For 7 crystals of space group I-42m, the table reports the band gaps, computed at the PBE level in GPAW. The mean atomic mass is not a calculated result. It follows directly from the chemical formula.

| crystal | band gap (eV) | mean atomic mass (u) |
|---|---|---|
| ZnAl2Se4 | 1.957 | 62 |
| Mn2Fe2Ni7Pt5 | 0.000 | 100 |
| NaScTi2O6 | 2.115 | 26 |
| LuScAl2O6 | 3.031 | 37 |
| CoCu2SiS4 | 0.000 | 43 |
| Zr2TiSnO8 | 2.135 | 40 |
| TiCdCu2Te4 | 0.302 | 100 |

A larger band gap goes, for most of the crystals, with a lower mean atomic mass. The tendency does not hold for TiCdCu2Te4 and CoCu2SiS4. Although the band gap of TiCdCu2Te4 is larger (0.302 eV compared with 0.000 eV), its mean atomic mass, 100 u, is higher than that of CoCu2SiS4, 43 u. Separating the 3 crystals that contain oxygen from the others gives mean values of the band gap of 2.427 eV and 0.565 eV, respectively.

With PBE, calculated band gaps tend to be smaller than the measured values. Not every crystal listed here has necessarily been made, and calculations of this kind cannot establish whether it can be. Some are known only on paper.